For 9 crystals of space group P3m1 we collect here the minimum direct gaps, obtained from calculations with PBE in CP2K. These calculations start from structures previously relaxed with LDA. The mean atomic mass is not a result of the calculations. It follows directly from the chemical formula.

| crystal | minimum direct gap (eV) | mean atomic mass (u) |
|---|---|---|
| LaLuO3 | 4.4 | 72.4 |
| Ti3SnO8 | 3.6 | 32.5 |
| MgZn5S6 | 2.4 | 45.3 |
| Zn8SeS7 | 1.8 | 51.7 |
| LaInO3 | 1.8 | 60.3 |
| MgZn5Se6 | 1.6 | 68.8 |
| MgZn5O6 | 1.1 | 37.3 |
| Ga6As5P | 0.8 | 68.7 |
| SiGe | 0.5 | 50.4 |

No clear connection between the mean atomic mass and the minimum direct gap emerges from these data.